## A table of density, mean nearest-neighbour distance and elastic constant C13 for crystals that contain zirconium

For 16 crystals that contain zirconium, the density, mean nearest-neighbour distance and elastic constant C13 were calculated with rigid-ion Morse. The calculations were done in LAMMPS. The table shows the results.

```
crystal              density (g/cm³)  mean nearest-neighbour distance (Å)  C13 (GPa)
BaZrFe2O6 (R3)                  5.87                               2.0489       78.7
BaSr2Zr3O9 (P-3m1)              5.57                               2.2525      130.6
Zr2TiSiO8 (I-4)                 5.10                               1.8002      130.4
BaZrFe2O6 (P4/mmm)              6.28                               2.0696       98.0
ZrNiO3 (R-3)                    5.59                               2.0697       99.0
Ca2ZrTiO6 (P4/mmm)              4.08                               2.1139       87.5
Li2ZrSiO5 (P4/nmm)              3.61                               1.8255       90.4
Sr2ZrTiO6 (P4/mmm)              5.16                               2.1473       95.0
Mg2ZrTiO6 (R3)                  4.19                               1.9881       83.5
Zr2SiGeO8 (I-4m2)               5.00                               1.7258      135.3
ZrCoO3 (R-3)                    5.48                               2.0736       82.9
Ca3ZrTi2O9 (P4/mmm)             4.03                               2.1014       97.1
ZrTiMn2O6 (R3)                  4.88                               2.0042       75.8
ZrSiGeSnO8 (I-4)                5.89                               1.7627      111.6
ZrTiO4 (R-3m)                   5.34                               2.1356      222.1
ZrMnO3 (R3c)                    5.22                               2.0964      132.5
```

Among these crystals, the elastic constant C13 is highest for ZrTiO4, with 222.1 GPa. It is lowest for ZrTiMn2O6, with 75.8 GPa. Knowing the density of a crystal in this table does not help much to guess its elastic constant C13.